Computed density, formation energy and mean nearest-neighbour distance for crystals of space group P4/mmm

The table below gives the density, formation energy and mean nearest-neighbour distance of 11 crystals of space group P4/mmm. All values were obtained from MACE-MPA-0+D3(BJ) calculations carried out in MACE 0.3.16.

| crystal | density (g/cm³) | formation energy (eV/atom) | mean nearest-neighbour distance (Å) |
|---|---|---|---|
| CuAgCl2 | 5.326 | -0.3906 | 2.6541 |
| K2CaH2Br2 | 2.423 | -1.3068 | 2.6607 |
| K2PtBr4 | 4.104 | -1.3519 | 2.7387 |
| LiZr2BiO6 | 5.794 | -2.5680 | 2.2279 |
| BaTi2SnO6 | 5.949 | -2.8619 | 2.1463 |
| CaTi2SnO6 | 4.927 | -2.8676 | 2.1065 |
| SrTi2SnO6 | 5.473 | -2.9037 | 2.1231 |
| LiLaO2 | 5.787 | -2.9526 | 2.1306 |
| Ba2SrTi3O9 | 5.719 | -3.3392 | 2.1416 |
| BaSrTi2O6 | 5.560 | -3.3484 | 2.1429 |
| LaLuAl2O6 | 7.515 | -3.4927 | 1.9964 |

The formation energy and the mean nearest-neighbour distance broadly increase together across the table. CaTi2SnO6 and BaSrTi2O6 depart from this pattern: with -2.8676 eV/atom against -3.3484 eV/atom, CaTi2SnO6 has the higher formation energy, yet its mean nearest-neighbour distance of 2.1065 Å is smaller than the 2.1429 Å found for BaSrTi2O6. CuAgCl2 also departs from the trend when compared with K2PtBr4, as it combines a higher formation energy (-0.3906 eV/atom versus -1.3519 eV/atom) with a smaller mean nearest-neighbour distance (2.6541 Å versus 2.7387 Å). The mean formation energy is -3.0418 eV/atom for the 8 crystals that contain oxygen and -1.0164 eV/atom for those that do not.